## C-axis lattice thermal conductivity at 300 K and volume per atom of crystals of space group I-4

The table holds 8 crystals of space group I-4. It lists their c-axis lattice thermal conductivity at 300 K and volume per atom. UPET was used to compute these with PET-OMAD-S. The column for mean atomic mass needs no calculation. It follows directly from the formula.

```
crystal,c-axis lattice thermal conductivity at 300 K (W/(m K)),mean atomic mass (u),volume per atom (Å³)
LiSiBO4,19.49,15.69,9.485
LiGeBO4,16.86,22.05,10.031
Si9C,56.97,26.48,17.525
BPS4,17.03,28.34,18.625
Si9Ge,36.77,32.54,20.264
ZnCu2GeS4,9.60,49.17,18.173
ZnCu2PbS4,5.22,65.99,20.150
ZnCu2GeTe4,7.80,96.94,26.759
```

The mean atomic mass mostly grows with the volume per atom. A few crystals may break this pattern. BPS4 and ZnCu2GeS4 go against this tendency. BPS4 has the larger volume per atom, 18.625 Å³ against 18.173 Å³. Yet its mean atomic mass is lower, 28.34 u against 49.17 u.